# The volume per atom, shear modulus, bulk modulus and minimum optical phonon frequency of crystals of space group Imm2

The table below lists the volume per atom, shear modulus, bulk modulus and minimum optical phonon frequency of 9 crystals of space group Imm2, calculated with LDA in GPAW 26.7.0.

| crystal | volume per atom (Å³) | shear modulus (GPa) | bulk modulus (GPa) | min. optical phonon at Γ (cm⁻¹) |
|---|---|---|---|---|
| TaNbP2 | 15.2 | 122.2 | 219.6 | 165.6 |
| Nb2AsP | 16.0 | 112.0 | 198.6 | 162.3 |
| TaNbAs2 | 16.8 | 100.7 | 193.0 | 135.7 |
| AlCuPt | 13.1 | 67.6 | 200.2 | 124.8 |
| AlNiCu | 11.4 | 56.1 | 181.6 | 186.1 |
| Al3AsP2 | 20.8 | 45.2 | 85.3 | 107.5 |
| In3AsP2 | 25.4 | 32.5 | 68.6 | 57.5 |
| In3Sb2P | 30.1 | 25.6 | 53.5 | 41.0 |
| MgZn2Se3 | 22.7 | 24.2 | 64.0 | 66.7 |

On the whole, the minimum optical phonon frequency is lower where the volume per atom is larger. Compared with AlCuPt, Nb2AsP has the larger volume per atom (16.0 Å³ against 13.1 Å³) and nevertheless the higher minimum optical phonon frequency (162.3 cm⁻¹ against 124.8 cm⁻¹), contrary to the tendency. Among these crystals, the volume per atom is largest for In3Sb2P (30.1 Å³) and smallest for AlNiCu (11.4 Å³).